Using VASP and PBEsol, we calculated the work function and density of states near the Fermi level for 8 films with (100) faces that contain silicon, and the table shows the results.

| crystal | crystal structure | film | work function (eV) | DOS within 0.2 eV of the Fermi level (states/eV per atom) |
|---|---|---|---|---|
| LaFeSi(100) | – | 8 Å, La at the surface | 3.3 | 1.21 |
| Hf4Nb2Si3(100) | – | 10 Å, Nb at the surface | 3.7 | 0.95 |
| CaCo2Si2(100) | I4/mmm | 9.6 Å | 4.2 | 0.66 |
| Ti2CoIrSi4(100) | – | 8 Å, Co at the surface | 4.7 | 0.65 |
| Ca5Co6Ni4Si10(100) | – | 10 Å, Ni at the surface | 4.1 | 0.62 |
| TaMoSi2Ge2(100) | C2/m | 8.1 Å | 4.2 | 0.60 |
| NiSi(100) | Pnma | 15.3 Å | 4.9 | 0.40 |
| Ni2SiGe(100) | – | 9 Å, Ge at the surface | 4.7 | 0.38 |

Of all the crystals here, LaFeSi(100) has the highest density of states near the Fermi level (1.21 states/eV per atom) and Ni2SiGe(100) the lowest (0.38 states/eV per atom). The density of states near the Fermi level generally moves against the work function. Crystals with a larger work function mostly show a lower density of states near the Fermi level, even if not all of them do.

Compare Ti2CoIrSi4(100) with TaMoSi2Ge2(100). Ti2CoIrSi4(100) has a larger work function, 4.7 eV against 4.2 eV, and still its density of states near the Fermi level, at 0.65 states/eV per atom, is higher than that of TaMoSi2Ge2(100), at 0.60 states/eV per atom. On average, the density of states near the Fermi level is 0.47 states/eV per atom for the 3 crystals that contain nickel and 0.81 states/eV per atom for the others.